# Table of elastic constant C12 and lattice parameter c for crystals of space group R-3c

The following table holds calculated elastic constant C12 and lattice parameter c for 6 crystals of space group R-3c. The calculations used PBE and were run in SIESTA. Unlike the other columns, the mean atomic mass is taken from the formula, not from the calculations.

```json
[
  {"crystal": "AlF3", "C12 (GPa)": -44.3, "mean atomic mass (u)": 21.0, "c (Å)": 12.6588},
  {"crystal": "Al2S3", "C12 (GPa)": 63.1, "mean atomic mass (u)": 30.0, "c (Å)": 16.5214},
  {"crystal": "LiWO3", "C12 (GPa)": 44.2, "mean atomic mass (u)": 47.8, "c (Å)": 13.5778},
  {"crystal": "CuBiO3", "C12 (GPa)": 109.9, "mean atomic mass (u)": 64.1, "c (Å)": 15.2097},
  {"crystal": "LiOsO3", "C12 (GPa)": 113.5, "mean atomic mass (u)": 49.0, "c (Å)": 13.0817},
  {"crystal": "GaF3", "C12 (GPa)": -4.8, "mean atomic mass (u)": 31.7, "c (Å)": 13.3289}
]
```

As a tendency, the elastic constant C12 is higher in those crystals whose mean atomic mass is higher. Compare LiWO3 and Al2S3: the first has the higher mean atomic mass, 47.8 u against 30.0 u, but its elastic constant C12 is lower, 44.2 GPa against 63.1 GPa.